Calculated lattice parameter a and bulk modulus for crystals with the Heusler structure

For each of 9 crystals with the Heusler structure, the lattice parameter a and bulk modulus were calculated with PBEsol in Quantum ESPRESSO and entered in the table below.

| crystal | a (Å) | bulk modulus (GPa) |
|---|---|---|
| Ga2CoRu | 5.84 | 217 |
| LiNi2Sn | 5.92 | 127 |
| ScAlPd2 | 6.30 | 147 |
| MgScAu2 | 6.60 | 108 |
| YAlAg2 | 6.74 | 96 |
| YAg2Sn | 6.89 | 89 |
| Ca2AuP | 7.04 | 61 |
| Ba2AuP | 7.76 | 44 |
| Cs2IBr | 8.77 | 14 |

Ga2CoRu shows the highest bulk modulus in the table (217 GPa), Cs2IBr the lowest (14 GPa). Sorting the table by bulk modulus shows the lattice parameter a decreasing for the most part. The tendency fails for ScAlPd2 relative to LiNi2Sn: the bulk modulus is higher for ScAlPd2 (147 GPa, as against 127 GPa), whereas the lattice parameter a is larger (6.30 Å, as against 5.92 Å).